## Elastic constant C13 and density of crystals of space group R3m

Calculations with SevenNet-0 in SevenNet gave elastic constant C13 and density for 19 crystals of space group R3m, as tabulated below.

| crystal | C13 (GPa) | density (g/cm³) |
|---|---|---|
| Si2Sn2C | 49 | 4.87 |
| CuSbSO | 8 | 5.22 |
| CsRbCl2O6 | 10 | 3.12 |
| In2CS | 39 | 5.43 |
| Li3ZnSn | 20 | 4.00 |
| CaMnS2 | 31 | 2.49 |
| Zn2Cd2SeS3 | 39 | 4.59 |
| HfMoCN | 157 | 11.30 |
| In2Pd | 78 | 8.80 |
| Mg4Zn4Se3S5 | 36 | 3.42 |
| Ti4CrFe2Cu | 149 | 6.46 |
| MgZn3Se4 | 34 | 4.55 |
| K5AuCO | 0 | 2.42 |
| MgZnCd2Se4 | 31 | 4.75 |
| HfTi3NbN5 | 223 | 7.80 |
| Co3NiCu | 148 | 8.94 |
| Sc3GaInN5 | 115 | 5.69 |
| CdPbSeS | 44 | 7.10 |
| Zn5Te4Se | 30 | 5.37 |

- Values of density range from 2.42 g/cm³ for K5AuCO to 11.30 g/cm³ for HfMoCN.
- Density and elastic constant C13 tend to rise together: where density is higher, elastic constant C13 is usually higher.
- The tendency does not hold for CuSbSO and Mg4Zn4Se3S5. With density values of 5.22 g/cm³ and 3.42 g/cm³, the elastic constant C13 of CuSbSO is lower: 8 GPa against 36 GPa.
- The same deviation appears for Zn5Te4Se and Zn2Cd2SeS3. With 5.37 g/cm³ against 4.59 g/cm³, the density of Zn5Te4Se is higher. Its elastic constant C13, 30 GPa, is nevertheless lower than that of Zn2Cd2SeS3, 39 GPa.
- The 3 entries that contain nitrogen have an average density of 8.26 g/cm³, compared with 5.10 g/cm³ for all other entries.